The table lists the band gap and mean nearest-neighbour distance of 8 crystals of three elements, calculated with SCAN in VASP.

| crystal | structure | band gap (eV) | mean nearest-neighbour distance (Å) |
|---|---|---|---|
| YAlO3 | R3m | 4.543 | 1.92 |
| ZnNi3N | Pm-3m | 0.000 | 2.01 |
| Hf4TiN5 | C2/m | 0.000 | 2.19 |
| TaNbN2 | Imm2 | 0.000 | 2.23 |
| LiTlO2 | I4_1/amd | 0.559 | 2.25 |
| Si4Ge5Sn | I-4m2 | 0.418 | 2.43 |
| Al2InAs3 | I-4m2 | 1.462 | 2.49 |
| La3PbC | Pm-3m | 0.000 | 2.83 |

For the crystals that contain nitrogen, 3 in all, the mean band gap came to 0.000 eV. The others averaged 1.396 eV. We saw no clear link between the band gap and the mean nearest-neighbour distance of these crystals.